# Young's modulus, bulk modulus, lattice parameter c and maximum zone-centre phonon frequency without LO shift across crystals of space group Pnnm

Here are Young's modulus, bulk modulus, lattice parameter c and maximum zone-centre phonon frequency without LO shift for 10 crystals of space group Pnnm. None of these are measured. They were calculated with PET-MAD-S 1.6 in UPET.

\begin{tabular}{lrrrr}
\hline
crystal & Young's modulus (GPa) & bulk modulus (GPa) & c (Å) & max. phonon at Γ, no LO shift (cm⁻¹) \\
\hline
RuBi2 & 153.20 & 101.54 & 3.3499 & 208.8 \\
CuIrGe2 & 183.31 & 149.19 & 3.7895 & 267.2 \\
FeSe2 & 216.28 & 116.69 & 3.5942 & 298.7 \\
RuAs2 & 275.03 & 145.21 & 3.0038 & 309.4 \\
OsSe2 & 263.07 & 165.98 & 3.8025 & 317.7 \\
TaMoN2 & 434.85 & 277.94 & 2.8933 & 560.9 \\
NbMoN2 & 470.10 & 295.31 & 2.8935 & 580.5 \\
VMoN2 & 476.59 & 293.90 & 2.8077 & 606.9 \\
HfMoN2 & 432.50 & 300.80 & 3.0134 & 623.8 \\
WMoN2 & 452.38 & 326.97 & 2.8352 & 632.3 \\
\hline
\end{tabular}

Sort the crystals by maximum zone-centre phonon frequency without LO shift. The bulk modulus then mostly rises along the list. So a higher maximum zone-centre phonon frequency without LO shift tends to go with a higher bulk modulus. Compare FeSe2 with CuIrGe2. FeSe2 has the higher maximum zone-centre phonon frequency without LO shift: 298.7 cm⁻¹ against 267.2 cm⁻¹. Its bulk modulus is lower, though: 116.69 GPa against 149.19 GPa.

The maximum zone-centre phonon frequency without LO shift ranges from 208.8 cm⁻¹ for RuBi2 to 632.3 cm⁻¹ for WMoN2. 5 crystals here contain molybdenum. Their mean maximum zone-centre phonon frequency without LO shift is 600.9 cm⁻¹. For the others, it is 280.4 cm⁻¹. Consider VMoN2 606.9 cm⁻¹, NbMoN2 580.5 cm⁻¹, TaMoN2 560.9 cm⁻¹. Here the maximum zone-centre phonon frequency without LO shift decreases with each step down the group.